For 11 sheets that contain molybdenum, the mean nearest-neighbour distance and band gap were calculated with LDA, using GPAW 26.7.0. The results are gathered in the table below.

| crystal | form | mean nearest-neighbour distance (Å) | band gap (eV) |
|---|---|---|---|
| MoSeS | 4 layers | 2.4204 | 0.00 |
| MoSe2 | 4 layers | 2.4999 | 0.84 |
| Mo3Te3SeS2 | single layer | 2.4979 | 1.37 |
| W2Mo2SeS7 | single layer | 2.3870 | 1.77 |
| HfW2MoSe4S4 | single layer | 2.4382 | 0.00 |
| MoTe2 | parallel, Te over a hollow | 2.6825 | 0.95 |
| HfRe2MoSe4S4 | single layer | 2.4177 | 0.70 |
| NbMoS4 | single layer | 2.3941 | 0.00 |
| MoPBr | 2 layers | 2.4695 | 0.00 |
| ZrMoTe2Se2 | single layer | 2.6167 | 0.00 |
| Mo2Se3S | single layer | 2.4353 | 1.63 |

The mean nearest-neighbour distance ranges from 2.3870 Å for W2Mo2SeS7 to 2.6825 Å for MoTe2. In this table the mean nearest-neighbour distance and the band gap show no clear relation to each other. The mean nearest-neighbour distance is almost the same for HfW2MoSe4S4 and Mo2Se3S, at 2.4382 Å and 2.4353 Å. Their band gaps, 0.00 eV and 1.63 eV, differ clearly.